Each of the 11 films with (110) faces below appears with its electron affinity, surface energy, ionisation energy and band gap. The values come from calculations with PBE in Quantum ESPRESSO 7.5.

| crystal | crystal structure | film | electron affinity (eV) | surface energy (J/m²) | ionisation energy (eV) | band gap (eV) |
|---|---|---|---|---|---|---|
| GaAs(110) | zinc blende | 6.1 Å | 4.6 | 0.602 | 5.0 | 0.36 |
| LiCdAs(110) | half-Heusler | 11.2 Å | 3.8 | 0.473 | 4.2 | 0.36 |
| GaSb(110) | zinc blende | 13.2 Å | 4.1 | 0.446 | 4.5 | 0.40 |
| InAs(110) | zinc blende | 10.9 Å | 4.3 | 0.452 | 4.8 | 0.56 |
| Ca3BN3(110) | P4/mmm | 10.1 Å | 2.0 | 0.577 | 2.8 | 0.79 |
| PbTe(110) | rock salt | 18.6 Å | 4.0 | 0.267 | 4.8 | 0.81 |
| GaCuS2(110) | I-42d | 5.7 Å | 4.5 | 0.400 | 5.5 | 1.04 |
| Ga2InP3(110) | Cmc2_1 | 11.7 Å | 3.8 | 0.571 | 5.3 | 1.50 |
| AlN(110) | zinc blende | 15.6 Å | 2.9 | 2.224 | 5.6 | 2.72 |
| K2IBr(110) | P4/mmm | 14.8 Å | 2.0 | 0.121 | 5.2 | 3.29 |
| NaCl(110) | rock salt | 14.1 Å | 2.0 | 0.320 | 6.3 | 4.30 |

As a rule, the crystals with the higher ionisation energy also show the larger band gap. Compare GaAs(110) with Ca3BN3(110): the ionisation energy of GaAs(110), 5.0 eV, exceeds that of Ca3BN3(110), 2.8 eV, yet the band gap of GaAs(110), 0.36 eV, is smaller than the 0.79 eV of Ca3BN3(110). With almost equal ionisation energy (5.3 eV for Ga2InP3(110), 5.2 eV for K2IBr(110)), the two crystals still reach quite different values of band gap, 1.50 eV and 3.29 eV.